**The electron affinity and ionisation energy of films that contain yttrium**

The table below lists the electron affinity and ionisation energy of 13 films that contain yttrium, calculated with WC in SIESTA. The geometries entering these calculations come from a prior relaxation with PBE.

| crystal | crystal structure | film | electron affinity (eV) | ionisation energy (eV) |
|---|---|---|---|---|
| YN(001) | rock salt | 9.8 Å | 2.731 | 2.916 |
| YScN2(110) | P4/mmm | 9.5 Å | 2.899 | 2.954 |
| La2YSc3In3N9(010) | – | 7 Å, La at the surface | 2.138 | 3.239 |
| YAlGaN3(100) | P2_1 | 15.3 Å | 1.371 | 3.643 |
| La2LuYO6(11-20) | P3m1 | 5.7 Å | 0.709 | 3.710 |
| YScInN3(010) | – | 7 Å, Y at the surface | 2.677 | 3.817 |
| LaYO3(11-20) | P3m1 | 7.6 Å | 0.664 | 4.028 |
| YSc3Ga2In3N9(010) | – | 7 Å, Ga at the surface | 4.267 | 4.612 |
| YSc3Al2In3N9(010) | – | 7 Å, Al at the surface | 3.898 | 4.650 |
| YAlO3(11-20) | R-3c | 5.3 Å | 2.093 | 6.189 |
| Y2Si2O7(110) | – | 11 Å, O at the surface | 1.878 | 6.209 |
| Y2Si2SeO6(110) | – | 11 Å, Se at the surface | 2.518 | 6.405 |
| Y2Si2SO6(110) | – | 11 Å, S at the surface | 2.318 | 6.494 |

Within this set of crystals, the electron affinity and the ionisation energy vary without any clear connection between them. Among the crystals, 3 contain silicon. Their ionisation energy averages 6.369 eV, and that of the others averages 3.976 eV. In the table, Y2Si2SO6(110) has the highest ionisation energy and YN(001) the lowest, with values of 6.494 eV and 2.916 eV respectively.